Table of elastic constant C44, elastic constant C12 and elastic constant C33 for crystals of space group P-4m2

For 16 crystals of space group P-4m2, elastic constant C44, elastic constant C12 and elastic constant C33 were computed using EAM in LAMMPS, and the results are collected below.

<table>
<tr><th>crystal</th><th>C44 (GPa)</th><th>C12 (GPa)</th><th>C33 (GPa)</th></tr>
<tr><td>Co3Pd3PtW</td><td>96.10</td><td>220</td><td>271</td></tr>
<tr><td>Fe3Co2Pt7</td><td>95.38</td><td>216</td><td>290</td></tr>
<tr><td>FeCo3Pt4</td><td>98.20</td><td>203</td><td>227</td></tr>
<tr><td>Co3Pt3Mo2</td><td>100.50</td><td>196</td><td>226</td></tr>
<tr><td>Fe2Co3Pt3</td><td>88.69</td><td>185</td><td>229</td></tr>
<tr><td>Co3Ni3Pt2</td><td>93.60</td><td>179</td><td>242</td></tr>
<tr><td>Fe2Ni3Pt3</td><td>85.82</td><td>178</td><td>230</td></tr>
<tr><td>Fe4Ni7Pt5</td><td>90.81</td><td>174</td><td>226</td></tr>
<tr><td>TiFeNi3Pt3</td><td>92.75</td><td>163</td><td>200</td></tr>
<tr><td>Fe2Co3Pd3</td><td>85.08</td><td>163</td><td>216</td></tr>
<tr><td>Fe2Co3Au3</td><td>68.90</td><td>151</td><td>199</td></tr>
<tr><td>Co3Ni3Cu2</td><td>108.63</td><td>142</td><td>219</td></tr>
<tr><td>FeCo2Ni4Pd</td><td>100.20</td><td>136</td><td>197</td></tr>
<tr><td>Co2Ni3Cu3</td><td>107.52</td><td>131</td><td>212</td></tr>
<tr><td>Fe2Co3Cu3</td><td>90.00</td><td>113</td><td>154</td></tr>
<tr><td>Mg3Au8Pd</td><td>38.52</td><td>91</td><td>156</td></tr>
</table>

Broadly, where the elastic constant C12 is higher, the elastic constant C33 is higher too. Not every pair fits. FeCo3Pt4 has 203 GPa for the elastic constant C12 and Co3Ni3Pt2 has 179 GPa, but the elastic constant C33 of FeCo3Pt4 (227 GPa) is lower than that of Co3Ni3Pt2 (242 GPa).